Here we have calculated the minimum direct gap and formation energy for 12 crystals of space group Immm, using LDA as the method and Quantum ESPRESSO 7.5 as the program, and collected the results in a table.

| crystal | minimum direct gap (eV) | formation energy (eV/atom) |
|---|---|---|
| Cd2HgCl6 | 1.56 | -0.9610 |
| Sc3In2N5 | 0.98 | -1.3601 |
| Sc6InN7 | 0.36 | -1.9842 |
| Cd2HgF6 | 1.74 | -2.0781 |
| Mg4HgO5 | 1.68 | -2.4441 |
| Mg4CdO5 | 2.99 | -2.6502 |
| Mg4ZnO5 | 3.84 | -2.7829 |
| Zr2GeO6 | 1.00 | -2.9481 |
| CaMg4O5 | 4.44 | -3.0640 |
| Zr2TiO6 | 1.84 | -3.5927 |
| Hf3TiO8 | 2.66 | -3.7667 |
| Zr2HfO6 | 3.60 | -3.8546 |

There is a clear inverse trend between the minimum direct gap and the formation energy. On the whole, the crystals with a larger minimum direct gap show a lower formation energy. We should not expect the rule to hold for every pair. For Cd2HgF6 and Zr2GeO6, the minimum direct gap values are 1.74 eV and 1.00 eV, so Cd2HgF6 has the larger one, but the formation energy values are -2.0781 eV/atom and -2.9481 eV/atom, and the formation energy of Cd2HgF6 is higher. The series Mg4ZnO5 -2.7829 eV/atom, Mg4CdO5 -2.6502 eV/atom, Mg4HgO5 -2.4441 eV/atom replaces one element by the next one down its group, and the formation energy increases with each replacement. It can also help to split the table into groups. The 8 crystals that contain oxygen have a mean formation energy of -3.1379 eV/atom, while the rest have a mean of -1.5958 eV/atom. Reading down the column, we find that the formation energy is highest for Cd2HgCl6, at -0.9610 eV/atom, and lowest for Zr2HfO6, at -3.8546 eV/atom.